## Density of states near the Fermi level and maximum atomic spin moment of gallium-doped crystals from calculation

I ran r2SCAN calculations in the unnamed code for 20 gallium-doped crystals, and the table gives the density of states near the Fermi level and maximum atomic spin moment that came out of them.

```
crystal,crystal structure,defect,DOS within 0.4 eV of the Fermi level (states/eV per atom),max. spin moment of an atom (μB)
Co,hcp,"Ga-doped, cell of 36 atoms",0.8,1.847
InNi3,Cu3Au type,"Ga-doped, cell of 32 atoms",0.7,0.376
CrCo2Si,Heusler,"Ga-doped, cell of 32 atoms",0.5,2.044
Mn3Al10,P6_3/mmc,"Ga-doped, cell of 26 atoms",0.4,2.138
FeNi3,Cu3Au type,"Ga-doped, cell of 32 atoms",0.6,3.214
MnCo2Sn,Heusler,"Ga-doped, cell of 32 atoms",0.6,3.504
NbAlCo2,Heusler,"Ga-doped, cell of 32 atoms",0.2,1.190
Co2NiMo2,I4/mmm,"Ga-doped, cell of 25 atoms",0.8,1.771
MnAl,P4/mmm,"Ga-doped, cell of 32 atoms",0.5,2.824
AlFeCo2,Heusler,"Ga-doped, cell of 32 atoms",0.4,2.953
FeCo2Ge,Heusler,"Ga-doped, cell of 32 atoms",0.2,3.120
HfTi2VO8,Cmm2,"Ga-doped, cell of 24 atoms",0.0,0.784
MnCo2Si,Heusler,"Ga-doped, cell of 32 atoms",0.3,3.150
CoSi,CsCl type,"Ga-doped, cell of 32 atoms",0.4,0.974
MnCo2Ge,Heusler,"Ga-doped, cell of 32 atoms",0.4,3.217
TiAlCo2,Heusler,"Ga-doped, cell of 32 atoms",0.4,0.828
Mn5Si3,P6_3/mcm,"Ga-doped, cell of 32 atoms",0.4,3.386
AlCoCuRu,I-4m2,"Ga-doped, cell of 32 atoms",0.6,1.840
Co3Si,P6_3/mmc,"Ga-doped, cell of 24 atoms",0.9,1.442
Fe3Ge,Fm-3m,"Ga-doped, cell of 32 atoms",0.8,2.694
```

I find the largest maximum atomic spin moment for Ga-doped MnCo2Sn, 3.504 μB, and the smallest for Ga-doped InNi3, 0.376 μB. Knowing the density of states near the Fermi level of a crystal in this table tells me little about its maximum atomic spin moment. The mean maximum atomic spin moment is 3.037 μB for the 6 crystals that contain manganese and 1.791 μB for all other crystals here.